A table of films with (10-10) faces with their work function and density of states near the Fermi level

For 13 films with (10-10) faces, the work function and density of states near the Fermi level given below were calculated with PBE using the unnamed plane-wave code.

```
crystal,crystal structure,film,work function (eV),DOS within 0.2 eV of the Fermi level (states/eV per atom)
PdPtSi(10-10),P-62m,16.8 Å,4.811,0.3
Sc4V3In2N9(10-10),–,"8 Å, In at the surface",4.692,0.3
ReB2(10-10),P6_3/mmc,5.0 Å,4.630,0.4
Zr2TiN3(10-10),–,"8 Å, Ti at the surface",3.122,0.4
Sc2VN3(10-10),–,"8 Å, Sc at the surface",2.961,0.5
NbC(10-10),NiAs type,21.6 Å,3.531,0.5
MoN(10-10),P6_3/mmc,9.9 Å,4.764,0.5
AlNi(10-10),R-3m,8.7 Å,4.392,0.6
PtSb2(10-10),P-3m1,6.9 Å,4.486,0.7
TaW2(10-10),CdI2 type,15.8 Å,4.158,0.7
Ti2O(10-10),CdI2 type,7.7 Å,3.593,1.5
AgPd5(10-10),–,"14 Å, Ag at the surface",4.736,1.9
Ni(10-10),hcp,12.9 Å,4.938,2.0
```

Ni(10-10) has the largest work function in the table, 4.938 eV, and Sc2VN3(10-10) the smallest, 2.961 eV. In this table, the work function and the density of states near the Fermi level show no clear relation. The work function is 4.692 eV for Sc4V3In2N9(10-10) and 4.736 eV for AgPd5(10-10), nearly the same. The density of states near the Fermi level, however, is 0.3 states/eV per atom for Sc4V3In2N9(10-10) and 1.9 states/eV per atom for AgPd5(10-10).